Elemental crystals: volume per atom and density

Calculations with RPBE+D4 in VASP gave the volume per atom and density of 19 elemental crystals. The table shows the results.

```
crystal	volume per atom (Å³)	density (g/cm³)
I (Cmce)	37.5	5.6
Sn (diamond)	35.3	5.6
Sn (I4_1/amd)	26.9	7.3
In (hcp)	26.3	7.3
In (I4/mmm)	26.2	7.3
Sb (bcc)	25.6	7.9
Sb (hcp)	25.3	8.0
Zr (hcp)	23.4	6.5
Hf (bcc)	22.4	13.3
Si (diamond)	19.5	2.4
Ga (Pm-3m)	18.4	6.3
Ti (hcp)	17.3	4.6
Ag (fcc)	16.9	10.6
Al (C2/m)	15.6	2.9
Mo (bcc)	15.4	10.4
Pt (bcc)	15.2	21.3
Ir (fcc)	14.0	22.8
Co (P-3m1)	10.5	9.3
C (P6_3/mmc)	5.6	3.6
```

The smallest volume per atom belongs to C (5.6 Å³). The largest belongs to I (37.5 Å³). There is no clear trend between the volume per atom and the density among these crystals. Density equals mean atomic mass over volume per atom. For u and Å³, a factor of 1.6605 converts the result to g/cm³. Compare Mo and Pt. Their volume per atom is almost equal, at 15.4 Å³ and 15.2 Å³. Their density differs, at 10.4 g/cm³ and 21.3 g/cm³.